# Films with (110) faces and their minimum direct gap, mean nearest-neighbour distance, ionisation energy and surface energy

For 17 films with (110) faces we ran LDA calculations in Quantum ESPRESSO. The table shows the resulting minimum direct gap, mean nearest-neighbour distance, ionisation energy and surface energy.

| crystal | crystal structure | film | minimum direct gap (eV) | mean nearest-neighbour distance (Å) | ionisation energy (eV) | surface energy (J/m²) |
|---|---|---|---|---|---|---|
| CsKO(110) | half-Heusler | 4.7 Å | 1.15 | 2.5357 | 2.583 | 0.2 |
| CdTe(110) | zinc blende | 4.5 Å | 1.89 | 2.7136 | 5.491 | 0.3 |
| Pb2SeS(110) | P4/mmm | 8.9 Å | 0.55 | 2.8685 | 4.502 | 0.4 |
| Cs2NaScF6(110) | Fm-3m | 9.1 Å | 6.02 | 2.1900 | 8.063 | 0.5 |
| TiO2(110) | P4_2/mnm | 6.4 Å | 2.38 | 1.8345 | 7.817 | 0.6 |
| AlSb(110) | zinc blende | 15.2 Å | 1.17 | 2.6328 | 5.023 | 0.7 |
| CaF2(110) | fluorite | 9.4 Å | 5.85 | 2.2555 | 6.979 | 0.8 |
| InP(110) | zinc blende | 6.2 Å | 0.99 | 2.5060 | 5.357 | 0.8 |
| Ta2O5(110) | Cmmm | 11.0 Å | 2.83 | 1.8966 | 6.815 | 0.9 |
| In2Si2O7(110) | C2/m | 15.4 Å | 2.70 | 1.7090 | 7.599 | 1.1 |
| Sc2InN3(110) | I4/mmm | 4.5 Å | 1.08 | 2.1365 | 4.280 | 1.2 |
| Sc3AlInN5(110) | I4mm | 4.4 Å | 0.77 | 2.0675 | 4.042 | 1.3 |
| ScAlN2(110) | P4/mmm | 10.7 Å | 1.17 | 2.0624 | 3.874 | 1.3 |
| SiO2(110) | rutile | 11.8 Å | 4.05 | 1.7186 | 8.233 | 1.6 |
| HfSiO4(110) | I4_1/amd | 6.9 Å | 4.30 | 1.7085 | 8.141 | 1.6 |
| NbBO4(110) | I4_1/amd | 4.4 Å | 2.57 | 1.5659 | 8.109 | 1.8 |
| MgO(110) | rock salt | 8.8 Å | 2.16 | 2.0135 | 4.953 | 2.5 |

On the whole, a larger minimum direct gap goes with a higher ionisation energy in this table. Expect some exceptions. The tendency does not hold for CsKO(110) and Pb2SeS(110). The minimum direct gap of CsKO(110) is 1.15 eV and that of Pb2SeS(110) is 0.55 eV, but the ionisation energy of CsKO(110) (2.583 eV) is lower than that of Pb2SeS(110) (4.502 eV). The largest minimum direct gap in the table belongs to Cs2NaScF6(110) (6.02 eV). The smallest minimum direct gap belongs to Pb2SeS(110) (0.55 eV). Taking only the 3 crystals that contain nitrogen, the mean minimum direct gap comes to 1.01 eV. The rest of the table gives 2.76 eV.